Outward shift of the neighbours and defect formation energy of sulfur vacancies in crystals that contain sulfur

For 7 sulfur vacancies in crystals that contain sulfur, outward shift of the neighbours and defect formation energy were calculated with SevenNet-l3i5 in SevenNet 0.13.0 and are tabulated below.

| crystal | crystal structure | defect | mean outward shift of neighbours (Å) | defect formation energy (eV) |
|---|---|---|---|---|
| Nb4VS8 | P6_3/mmc | S vacancy (4-fold site), cell of 25 atoms | 0.1 | 2.957 |
| Pb5Se2S3 | R-3m | S vacancy (site 1 of 2), cell of 29 atoms | 0.1 | 1.707 |
| ZnS | R3m | S vacancy (site 5 of 5), cell of 29 atoms | −0.3 | 3.954 |
| GaMo4S8 | F-43m | S vacancy (3-fold site), cell of 25 atoms | −0.1 | 2.121 |
| Sc4SeS5 | – | S vacancy (site 3 of 5), sheet, cell of 29 atoms | 0.1 | 1.539 |
| Zn5Se2S3 | R3m | S vacancy (site 3 of 3), cell of 29 atoms | −0.2 | 3.881 |
| MgZn2S3 | P3m1 | S vacancy (next to 4 Zn), cell of 23 atoms | −0.2 | 3.946 |

The defect formation energy is highest for the S vacancy in ZnS, at 3.954 eV, and lowest for the S vacancy in Sc4SeS5, at 1.539 eV. Outward shift of the neighbours and defect formation energy tend to move in opposite directions across the table.

Compared with the S vacancy in GaMo4S8, the S vacancy in Nb4VS8 has a larger outward shift of the neighbours, 0.1 Å against −0.1 Å, but a higher defect formation energy, 2.957 eV against 2.121 eV. The 3 crystals that contain zinc have a mean defect formation energy of 3.927 eV, against 2.081 eV for the rest. Energies are given for neutral defects, referenced to the pure elements for exchanged atoms.